### Films with (001) faces and their calculated density of states near the Fermi level and work function

For 11 films with (001) faces, we calculated the density of states near the Fermi level and work function with PBE, using SIESTA. The results are collected in the table below. Prior to these calculations, the structures were relaxed with PBEsol.

| crystal | crystal structure | film | DOS within 0.2 eV of the Fermi level (states/eV per atom) | work function (eV) |
|---|---|---|---|---|
| Nb2CN(001) | Pmmn | 18.8 Å | 0.41 | 3.19 |
| TiMo2Si6(001) | C222 | 19.4 Å | 0.44 | 4.18 |
| Hf2TiC3(001) | Immm | 4.8 Å | 0.45 | 3.05 |
| NiS2(001) | Pa-3 | 5.5 Å | 0.53 | 4.83 |
| MgMnGe(001) | P4/nmm | 19.3 Å | 0.57 | 3.03 |
| ScSe(001) | rock salt | 10.8 Å | 0.62 | 2.99 |
| MnCoSi(001) | Pnma | 6.8 Å | 0.83 | 4.01 |
| Fe2CoO3(001) | I4/mmm | 6.3 Å | 0.84 | 3.39 |
| Ni3Ag2Sn2(001) | C2/m | 5.0 Å | 0.87 | 4.12 |
| Ti2Pd3(001) | Cmcm | 6.8 Å | 0.98 | 3.99 |
| HfTiSi(001) | Cmcm | 6.4 Å | 1.30 | 3.45 |

The density of states near the Fermi level does not follow the work function in any evident way here. The values of the density of states near the Fermi level span a range between Nb2CN(001), at 0.41 states/eV per atom, and HfTiSi(001), at 1.30 states/eV per atom. The work function hardly distinguishes TiMo2Si6(001) from Ni3Ag2Sn2(001), with 4.18 eV and 4.12 eV. Their densities of states near the Fermi level, however, are 0.44 states/eV per atom and 0.87 states/eV per atom.